The values in the following table are the volume per atom and band gap of 6 crystals of space group P3. I obtained them from PBEsol calculations carried out in VASP.

| crystal | volume per atom (Å³) | band gap (eV) |
|---|---|---|
| Mg6TeSeS4 | 24.64 | 2.610 |
| TaNbCN | 11.59 | 0.000 |
| Na6S5O | 21.42 | 0.934 |
| GeSn3O8 | 22.06 | 2.173 |
| Zr2SiGeO8 | 23.99 | 4.720 |
| Cr3Ag2TeSeS5 | 16.97 | 0.000 |

On the whole, the volume per atom is larger where the band gap is larger. The tendency does not hold for Zr2SiGeO8 and Mg6TeSeS4: with 4.720 eV the band gap of Zr2SiGeO8 is larger than the 2.610 eV of Mg6TeSeS4, while the volume per atom of Zr2SiGeO8, 23.99 Å³, is smaller than that of Mg6TeSeS4, 24.64 Å³. Taking only the 3 crystals that contain oxygen, I get a mean band gap of 2.609 eV. For the rest the mean is 0.870 eV.

Band gaps calculated with PBEsol are usually smaller than measured ones.